Table of mean nearest-neighbour distance, elastic constant C12 and density for crystals of two elements

Recorded below are the mean nearest-neighbour distance, elastic constant C12 and density of 12 crystals of two elements. Every value was calculated with revPBE+D3(BJ) using GPAW.

| crystal | mean nearest-neighbour distance (Å) | C12 (GPa) | density (g/cm³) |
|---|---|---|---|
| AlH3 (Fd-3m) | 1.7106 | 15.09 | 1.116 |
| GaH3 (Fd-3m) | 1.7629 | 15.38 | 2.405 |
| AlP (wurtzite) | 2.3481 | 66.17 | 2.408 |
| BP (wurtzite) | 1.9383 | 64.31 | 3.071 |
| GaP (wurtzite) | 2.3632 | 60.08 | 4.104 |
| ZnS (zinc blende) | 2.3185 | 66.32 | 4.216 |
| InP (wurtzite) | 2.5370 | 50.40 | 4.806 |
| ZnSe (zinc blende) | 2.4371 | 55.29 | 5.378 |
| ZnO (zinc blende) | 1.9882 | 122.64 | 5.584 |
| ZnTe (zinc blende) | 2.6167 | 42.29 | 5.809 |
| InAs (rock salt) | 2.8131 | 27.62 | 7.076 |
| LaHg (CsCl type) | 3.3376 | 49.44 | 9.849 |

Between elastic constant C12 and mean nearest-neighbour distance the table reveals no consistent trend. Moving down the group, the elastic constant C12 rises at some steps and falls at others (BP 64.31 GPa, AlP 66.17 GPa, GaP 60.08 GPa, InP 50.40 GPa).